# Computed surface energy and mean nearest-neighbour distance across films with (001) faces

The table lists the surface energy and mean nearest-neighbour distance of 12 films with (001) faces, calculated with PET-MAD-S 1.6 in UPET.

```
crystal	crystal structure	film	surface energy (J/m²)	mean nearest-neighbour distance (Å)
AlPt(001)	P2_13	9.8 Å	1.57	2.5460
LaSi(001)	Pnma	6.0 Å	1.22	2.7210
Au(001)	fcc	22.4 Å	1.08	2.9177
Pb(001)	fcc	12.3 Å	0.40	3.4528
CaBi2(001)	Cmcm	11.3 Å	0.54	3.1758
In(001)	bcc	5.7 Å	0.47	3.2424
MgTa2O6(001)	P4_2/mnm	9.3 Å	2.15	1.8826
SnS2(001)	Fd-3m	13.2 Å	0.42	2.5344
HfC(001)	rock salt	9.2 Å	1.83	2.2624
RhGe(001)	Pnma	6.5 Å	1.61	2.4166
W(001)	bcc	14.1 Å	4.25	2.6884
VC(001)	rock salt	6.3 Å	1.27	2.0083
```

Across the table, the mean nearest-neighbour distance generally falls as the surface energy rises. The tendency does not hold for W(001) and VC(001). Although W(001) has the higher surface energy, 4.25 J/m² compared with 1.27 J/m², its mean nearest-neighbour distance of 2.6884 Å is larger than the 2.0083 Å of VC(001).

Likewise, LaSi(001) has a higher surface energy than SnS2(001) (1.22 J/m² and 0.42 J/m², respectively), while the mean nearest-neighbour distance of LaSi(001) (2.7210 Å) is larger than that of SnS2(001) (2.5344 Å). Of the crystals listed, W(001) has the highest surface energy (4.25 J/m²) and Pb(001) the lowest surface energy (0.40 J/m²).